This page collects substitution energy, maximum gap near the Fermi level and distance to the site's neighbours for 7 lead-doped crystals. All values come from PBEsol calculations in Quantum ESPRESSO.

```
crystal	crystal structure	defect	substitution energy (eV)	max. gap near the Fermi level (eV)	mean distance to neighbours (Å)
Sc3InN4	R-3m	Pb-doped, cell of 32 atoms	2.357	0.41	2.31
InGaZnO4	R3m	Pb-doped, cell of 28 atoms	3.854	0.53	2.16
YAlIn2N4	Pm	Pb-doped, cell of 32 atoms	4.910	0.66	2.31
MgAl2C2	P-3m1	Pb-doped, cell of 30 atoms	5.396	0.99	2.39
Sc2InN3	Immm	Pb-doped, cell of 30 atoms	7.128	1.03	2.40
Na2TaO3	C2/m	Pb-doped, cell of 36 atoms	4.360	1.41	2.49
SrF2	I4/mmm	Pb-doped, −2.25% biaxial strain in the (001) plane, cell of 24 atoms	4.857	5.84	2.51
```

Pb-doped SrF2 shows the largest distance to the site's neighbours in the table, at 2.51 Å, while Pb-doped InGaZnO4 has the smallest, at 2.16 Å. Crystals with a larger maximum gap near the Fermi level mostly have a larger distance to the site's neighbours as well. The tendency does not hold for Pb-doped InGaZnO4 and Pb-doped Sc3InN4. With 0.53 eV against 0.41 eV, Pb-doped InGaZnO4 has the larger maximum gap near the Fermi level, yet its distance to the site's neighbours (2.16 Å) is smaller than that of Pb-doped Sc3InN4 (2.31 Å). Averaging the distance to the site's neighbours gives 2.29 Å over the 4 crystals that contain indium and 2.46 Å over the others.

All defects here carry no charge. We take their energies for atoms exchanged with the pure elements.